The 17 crystals that contain germanium in the table are listed with their density, formation energy and mean nearest-neighbour distance. These were obtained from calculations with PW91 in VASP 6.6.1. Unlike the other columns, the mean atomic mass is fixed by the chemical formula.

\begin{tabular}{lrrrrr}
\hline
crystal & structure & density (g/cm³) & formation energy (eV/atom) & mean nearest-neighbour distance (Å) & mean atomic mass (u) \\
\hline
KAlGe & P4/nmm & 2.92 & -0.234 & 2.8866 & 46.2 \\
LiAlGe & P4/nmm & 3.18 & -0.261 & 2.6345 & 35.5 \\
SiGe & P3m1 & 3.82 & 0.026 & 2.4034 & 50.4 \\
Si2GeSn & Fmm2 & 3.91 & 0.182 & 2.4745 & 61.9 \\
Ge3N4 & P6\_3/m & 5.00 & -0.002 & 1.8669 & 39.1 \\
BaGeCO & P3m1 & 5.47 & -0.609 & 2.1060 & 59.5 \\
ZnGeN2 & Pna2\_1 & 5.87 & -0.215 & 1.9195 & 41.5 \\
TiNbSi2Ge2 & F222 & 6.13 & -0.420 & 2.5966 & 57.0 \\
GeSn4C3 & P-43m & 6.19 & 0.782 & 2.3093 & 72.9 \\
Cu3AuGe4 & P2/m & 8.22 & 0.058 & 2.5350 & 84.8 \\
W2MoSi4Ge2 & C2 & 9.31 & -0.135 & 2.5893 & 80.1 \\
TaNi6SiGe & P-6 & 9.52 & -0.262 & 2.4195 & 70.4 \\
W2MoSi3Ge3 & C2 & 9.68 & -0.067 & 2.6257 & 85.1 \\
TaWSi3Ge & Amm2 & 9.80 & -0.230 & 2.6722 & 86.9 \\
W2MoSiGe5 & C2 & 10.34 & 0.044 & 2.6349 & 95.0 \\
Y2Re4SiGeC2 & Amm2 & 10.81 & -0.399 & 2.2200 & 104.7 \\
YRe2GeC & Cmcm & 11.07 & -0.307 & 2.2265 & 109.2 \\
\hline
\end{tabular}

Between the mean nearest-neighbour distance and the mean atomic mass there is no clear relation in this data. The mean nearest-neighbour distance ranges from 1.8669 Å for Ge3N4 to 2.8866 Å for KAlGe. PW91 tends to overestimate volumes slightly and therefore to underestimate densities slightly.